**Crystals of space group R3m: calculated bulk moduli**

For 6 crystals of space group R3m we collect here the bulk moduli, obtained from calculations with LDA in the unnamed plane-wave code. The mean atomic mass is included for reference. It comes from the formula, not from the calculations.

<table>
<tr><th>crystal</th><th>bulk modulus (GPa)</th><th>mean atomic mass (u)</th></tr>
<tr><td>Bi2Te2S</td><td>43</td><td>141</td></tr>
<tr><td>In2SbAs</td><td>52</td><td>107</td></tr>
<tr><td>InGaP2</td><td>78</td><td>62</td></tr>
<tr><td>BaTiO3</td><td>147</td><td>47</td></tr>
<tr><td>ScAlMgO4</td><td>186</td><td>23</td></tr>
<tr><td>InGaZnO4</td><td>188</td><td>45</td></tr>
</table>

There is a general tendency for the bulk modulus to be lower where the mean atomic mass is higher. Compare InGaZnO4 with ScAlMgO4. Although InGaZnO4 has the higher mean atomic mass (45 u versus 23 u), its bulk modulus of 188 GPa is higher than that of ScAlMgO4, which is 186 GPa.

If we separate out the 3 crystals that contain oxygen, their mean bulk modulus comes to 174 GPa, while the rest average 58 GPa. The bulk modulus is highest for InGaZnO4 (188 GPa) and lowest for Bi2Te2S (43 GPa).